I have now computed band gap and volume per atom for 11 crystals of space group R3m that contain selenium with PBEsol, running SIESTA 5.4.2, and the results are collected in the following table. Mean atomic masses follow from the formulas alone. They are not output of the calculations.

| crystal | mean atomic mass (u) | band gap (eV) | volume per atom (Å³) |
|---|---|---|---|
| Zn4CdSeS4 | 58 | 1.572 | 21.3 |
| Zn3CdSe2S2 | 66 | 1.360 | 22.5 |
| MgSnSeS | 64 | 0.552 | 22.7 |
| AuSbSe2 | 119 | 0.000 | 23.0 |
| Zn4CdSe5 | 77 | 0.964 | 23.3 |
| Zn3CdSe4 | 78 | 0.906 | 24.2 |
| Mg3Cd2Se2S3 | 55 | 1.819 | 25.4 |
| CdSnTeSe | 109 | 0.000 | 27.1 |
| Cd4TeSeS2 | 90 | 0.000 | 28.0 |
| NaBiTeSe | 110 | 1.197 | 29.5 |
| CdHgTeSe | 130 | 0.000 | 31.7 |

On the whole, a smaller band gap is mostly found in the crystals whose mean atomic mass is higher. I note an exception in NaBiTeSe compared with MgSnSeS: its mean atomic mass is higher (110 u versus 64 u), while its band gap is larger (1.197 eV versus 0.552 eV). CdSnTeSe and NaBiTeSe have nearly the same mean atomic mass (109 u and 110 u), yet their band gap differs clearly, at 0.000 eV against 1.197 eV. Some of these crystals exist only on paper, and calculations of this kind cannot show whether each of them can be made.